Listed here are 17 films that contain antimony together with their work function and mean nearest-neighbour distance, each value having been calculated at the PBE level in VASP.

```
crystal	crystal structure	film	work function (eV)	mean nearest-neighbour distance (Å)
AlB2SbP2(11-20)	P3m1	5.4 Å	4.81	2.03
CaFe2SbP(101)	–	7 Å, Sb at the surface	4.56	2.41
MnNiSb(110)	half-Heusler	8.4 Å	4.37	2.49
InNi2Sb(100)	Pmn2_1	7.6 Å	4.36	2.53
Ni3Sb(100)	Pmmn	4.3 Å	4.53	2.53
InNi4Sb(11-20)	P-6m2	8.6 Å	4.52	2.54
NiSb(10-10)	NiAs type	6.9 Å	4.62	2.54
ZrCoSb(110)	half-Heusler	6.5 Å	3.96	2.55
RuSb2(100)	Pnnm	12.0 Å	4.53	2.60
MnPtSb(110)	half-Heusler	6.6 Å	4.53	2.64
FeRh2Sb(100)	I4/mmm	8.1 Å	4.46	2.64
AlGaBiSb(11-20)	R3m	6.7 Å	4.50	2.72
Y2Pt2BiSb(11-20)	R3m	9.4 Å	3.59	2.79
InSb(010)	Pmmn	15.0 Å	4.32	3.03
SnBi2Sb(11-20)	–	9 Å, Sn at the surface	4.27	3.04
Ba4Al2SbP(010)	–	10 Å, P at the surface	2.67	3.04
Lu2BiSb(001)	–	12 Å, Sb at the surface	4.01	3.05
```

The work function ranges from 2.67 eV for Ba4Al2SbP(010) to 4.81 eV for AlB2SbP2(11-20). As a rule, those crystals whose work function is larger have a mean nearest-neighbour distance that is smaller. An exception is MnPtSb(110) compared with InNi2Sb(100). Its work function is larger: 4.53 eV versus 4.36 eV. Its mean nearest-neighbour distance is larger: 2.64 Å versus 2.53 Å. MnNiSb(110) and InSb(010) have nearly the same work function, 4.37 eV and 4.32 eV, yet their mean nearest-neighbour distances differ clearly, at 2.49 Å and 3.03 Å.